# Table of defect formation energy and outward shift of the neighbours: point defects in crystals that contain tungsten

The table below lists the defect formation energy and outward shift of the neighbours of 11 point defects in crystals that contain tungsten, calculated at the rev-vdW-DF2 level with VASP.

| crystal | crystal structure | defect | defect formation energy (eV) | mean outward shift of neighbours (Å) |
|---|---|---|---|---|
| W3MoTe4S4 | P3m1 | Te vacancy (site 2 of 4), cell of 35 atoms | 1.7 | −0.19 |
| WTeSe | P-6m2 | W-on-Se antisite, cell of 24 atoms | 5.6 | −0.18 |
| WMoSe4 | P-6m2 | Mo-on-Se antisite (next to 3 W), cell of 24 atoms | 4.9 | −0.10 |
| WMo3Te8 | Imm2 | Mo vacancy (site 1 of 2), cell of 23 atoms | 2.9 | −0.07 |
| NbWSeS3 | P3m1 | S vacancy (site 3 of 3), cell of 23 atoms | 3.7 | −0.04 |
| WMoS4 | P-6m2 | S vacancy (next to 3 Mo), +1.6% biaxial strain in the (0001) plane, cell of 23 atoms | 3.4 | −0.02 |
| NbWMo2S8 | Pmm2 | W-on-Mo antisite (site 2 of 2), cell of 24 atoms | 0.2 | 0.00 |
| W2Mo2Te3Se5 | Cm | Te-on-Se antisite (site 1 of 5), cell of 24 atoms | 0.8 | 0.05 |
| WMoTe3S | P3m1 | S vacancy, +2.4% biaxial strain in the (0001) plane, cell of 23 atoms | 3.6 | 0.05 |
| NbW3SeS7 | P3m1 | S-on-W antisite (site 3 of 3), cell of 36 atoms | 5.3 | 0.07 |
| W2TeSe3 | P-3m1 | Te-on-W antisite (next to 6 Se), cell of 36 atoms | 4.5 | 0.20 |

The defect formation energy shows no clear dependence on the outward shift of the neighbours in these results. For outward shift of the neighbours, the extremes are the Te-on-W antisite in W2TeSe3 at 0.20 Å and the Te vacancy in W3MoTe4S4 at −0.19 Å, the former being the largest and the latter the smallest in the table.

The defects carry no charge, and the energies quoted assume atoms are exchanged with the pure elements.